## Calculated formation energy and volume per atom for crystals of space group P2_1/m

We ran PBE calculations in VASP for 20 crystals of space group P2_1/m. The table shows the resulting formation energy and volume per atom.

| crystal | formation energy (eV/atom) | volume per atom (Å³) |
|---|---|---|
| Si2GeP4 | 0.134 | 22.53 |
| Fe4Si4Ge | -0.249 | 12.68 |
| GeSn2As4 | 0.156 | 31.60 |
| Re2SbS2 | -0.107 | 18.84 |
| TaNb | -0.004 | 18.19 |
| PdRuSi2 | -0.599 | 14.26 |
| TaVO5 | -2.548 | 13.27 |
| CoNi2IrSi4 | -0.561 | 12.78 |
| NbV | 0.065 | 15.86 |
| TaMoAs2 | -0.344 | 17.23 |
| NdCoHg4 | -0.071 | 22.92 |
| TaCrCu6 | 0.179 | 13.17 |
| Zn2SeS | -0.499 | 23.33 |
| Pr2MnIn3Pt4 | -0.684 | 21.07 |
| TiMo | -0.090 | 16.05 |
| Tb3MnNi3 | -0.326 | 19.05 |
| Hf2CoP | -0.936 | 16.18 |
| FeNiMo | 0.018 | 12.30 |
| PdPtSi2 | -0.615 | 15.22 |
| Ni3PtGe4 | -0.346 | 14.56 |

The volume per atom is largest for GeSn2As4 (31.60 Å³) and smallest for FeNiMo (12.30 Å³). In this table, volume per atom and formation energy show no clear relation. TaVO5 and TaCrCu6 have almost the same volume per atom, 13.27 Å³ and 13.17 Å³. Their formation energy differs clearly: -2.548 eV/atom for TaVO5, 0.179 eV/atom for TaCrCu6.